### Computed density of states near the Fermi level, outward shift of the neighbours and defect formation energy, point defects in crystals that contain molybdenum

The table below lists the density of states near the Fermi level, outward shift of the neighbours and defect formation energy of 7 point defects in crystals that contain molybdenum, which we calculate with PBEsol in VASP 6.6.1.

| crystal | crystal structure | defect | DOS within 0.4 eV of the Fermi level (states/eV per atom) | mean outward shift of neighbours (Å) | defect formation energy (eV) |
|---|---|---|---|---|---|
| Ir3Mo | Cu3Au type | Ir vacancy, cell of 31 atoms | 0.769 | −0.04 | 2.86 |
| TiAl2Mo3C2 | P3m1 | Ti vacancy, cell of 31 atoms | 0.502 | −0.03 | 4.57 |
| TaWMoN3 | P3m1 | Mo-on-W antisite, cell of 24 atoms | 0.463 | 0.02 | −0.45 |
| Zr3Hf2MoN6 | Amm2 | Hf-on-Zr antisite (site 3 of 3), cell of 24 atoms | 0.374 | −0.02 | −0.05 |
| W3MoSi8 | P2/m | W-on-Si antisite (site 3 of 4), cell of 24 atoms | 0.334 | 0.02 | 4.01 |
| WMoC2 | Pmm2 | W vacancy, cell of 31 atoms | 0.309 | 0.10 | 6.60 |
| Al5CuWMo | P4/mmm | Mo vacancy, cell of 31 atoms | 0.246 | −0.02 | 2.06 |

For defect formation energy, the values run between −0.45 eV for the Mo-on-W antisite in TaWMoN3 and 6.60 eV for the W vacancy in WMoC2. Sorting by defect formation energy does not bring the outward shift of the neighbours values into any clear order. Each defect is neutral, and its energy counts atoms exchanged with the pure elements.